Calculated distance to the site's neighbours and change in volume per atom of point defects in crystals that contain germanium

What follows are 7 point defects in crystals that contain germanium with their distance to the site's neighbours and change in volume per atom. Every value comes from our own PW91 calculations in VASP.

```
crystal   crystal structure                                           defect  mean distance to neighbours (Å)  change in volume (%)
Si4Ge7Sn                 Cm                                            25% P                           2.4391                 0.223
SiGe5Sn2               P3m1                       Sb-doped, cell of 32 atoms                           2.6821                 0.463
Ge                 P6_3/mmc                       Al-doped, cell of 36 atoms                           2.4859                -0.679
Si7Ge                 P-43m                       As-doped, cell of 32 atoms                           2.4499                -0.305
Cu3Ge                 P-6m2                                         16.7% Fe                           2.6506                -0.105
SiGe                    R3m  25% P, +0.5% biaxial strain in the (0001) plane                           2.3920                 0.388
Ge7Sn                  P3m1                       In-doped, cell of 32 atoms                           2.6283                -0.266
```

Do not look for a trend between the distance to the site's neighbours and the change in volume per atom here, because the table does not show one. The change in volume per atom ranges from -0.679 % for Al-doped Ge up to 0.463 % for Sb-doped SiGe5Sn2. Si4Ge7Sn with 25% P and As-doped Si7Ge have nearly the same distance to the site's neighbours, 2.4391 Å and 2.4499 Å, but clearly different values of the change in volume per atom, 0.223 % and -0.305 %. Split the table in two: the 4 crystals that contain silicon average 0.192 % in change in volume per atom, and the rest average -0.350 %.